Electronic permittivity, birefringence, static permittivity and density for a set of crystals of three elements

Listed here are 10 crystals of three elements together with their electronic permittivity, birefringence, static permittivity and density, each calculated with r2SCAN+D3(BJ)-ATM in the unnamed code.

| crystal | structure | electronic relative permittivity | birefringence, extraordinary less ordinary index | static relative permittivity | density (g/cm³) |
|---|---|---|---|---|---|
| CsMgF3 | cubic perovskite | 2.38 | 0.0000 | 6.9 | 4.866 |
| Zn3CdS4 | P-43m | 5.47 | 0.0000 | 8.6 | 4.381 |
| ZnGeO3 | R-3 | 4.00 | -0.0432 | 13.8 | 6.302 |
| YAlO3 | R-3c | 3.95 | -0.0457 | 37.9 | 5.426 |
| Sr2TiO4 | I4/mmm | 4.55 | -0.0520 | 53.3 | 5.050 |
| LaAgO2 | P6_3/mmc | 4.49 | -0.0600 | 11.3 | 5.998 |
| BaTiO3 | R3m | 5.33 | -0.0984 | 43.7 | 6.003 |
| CaTiO3 | P4mm | 5.04 | -0.1029 | 52.8 | 3.894 |
| ZrZnN2 | P3m1 | 7.93 | -0.2884 | 35.1 | 6.285 |
| AlGaSe5 | I-4 | 9.00 | -0.6705 | 22.5 | 4.766 |

ZnGeO3 shows the highest density, 6.302 g/cm³, whereas CaTiO3 shows the lowest, 3.894 g/cm³. For these crystals, knowing the electronic permittivity gives little indication of the density.